The following table gives the Debye temperature, minimum optical phonon frequency, elastic constant C12 and elastic constant C13 for 17 crystals that contain oxygen. The values are results of MACE-MPA-0 calculations run in MACE.

| crystal | structure | elastic Debye temperature (K) | min. optical phonon at Γ (cm⁻¹) | C12 (GPa) | C13 (GPa) |
|---|---|---|---|---|---|
| Ca2ZrTaO6 | P4/mmm | 474.0 | -206.87 | 166.27 | 85.8 |
| AlIn2RuO6 | R-3 | 448.3 | 101.25 | 154.10 | 90.6 |
| HfZn2GeO6 | R3 | 513.0 | 48.25 | 136.63 | 97.9 |
| ScGaO3 | R-3c | 552.9 | -74.59 | 136.26 | 80.3 |
| Cs2TaNbO6 | P4/mmm | 516.4 | -340.47 | 94.59 | 94.6 |
| Ba4Hf5PbO15 | P4/mmm | 448.5 | -73.22 | 93.72 | 91.7 |
| KNaTaNbO6 | R3 | 362.4 | 118.84 | 83.78 | 17.3 |
| MgZn3Cd2O6 | P3m1 | 322.6 | 32.81 | 83.04 | 82.9 |
| Ba3TiSn2O9 | P4/mmm | 497.4 | -276.73 | 82.65 | 84.8 |
| Sr2TaInO6 | P4/mmm | 457.6 | -114.90 | 80.97 | 78.2 |
| NaLaSn2O6 | P4/mmm | 490.1 | -60.23 | 75.97 | 99.5 |
| SrZnO2 | P4/mmm | 448.5 | -227.90 | 72.65 | 63.3 |
| ScSb5O12 | R-3m | 337.9 | -169.15 | 62.29 | 63.6 |
| NaLiTa2O6 | R32 | 511.8 | -144.87 | 55.97 | 92.3 |
| BaSrCa2Sb2O | I4mm | 263.3 | 59.73 | 31.43 | 22.4 |
| LiAgO | P4/mmm | 387.2 | 155.60 | 21.75 | 24.0 |
| GaSbO4 | P3_121 | 220.1 | 25.73 | 16.52 | 17.1 |

The highest Debye temperature in the table belongs to ScGaO3 (552.9 K), whereas the lowest Debye temperature is found for GaSbO4 (220.1 K). As a rule, though not without exceptions, a higher Debye temperature is accompanied by a higher elastic constant C13. Against this tendency, ScGaO3 has a higher Debye temperature than Ba4Hf5PbO15 (552.9 K and 448.5 K) but a lower elastic constant C13 (80.3 GPa and 91.7 GPa). Separating out the 3 crystals that contain antimony gives a mean Debye temperature of 273.8 K for this subset and 459.3 K for the others. Negative entries in the phonon frequency table represent imaginary frequencies. Their presence shows that the structure, as given, is not stable. It should be kept in mind that not every crystal considered here is known to be synthesisable. Some exist only as calculated structures.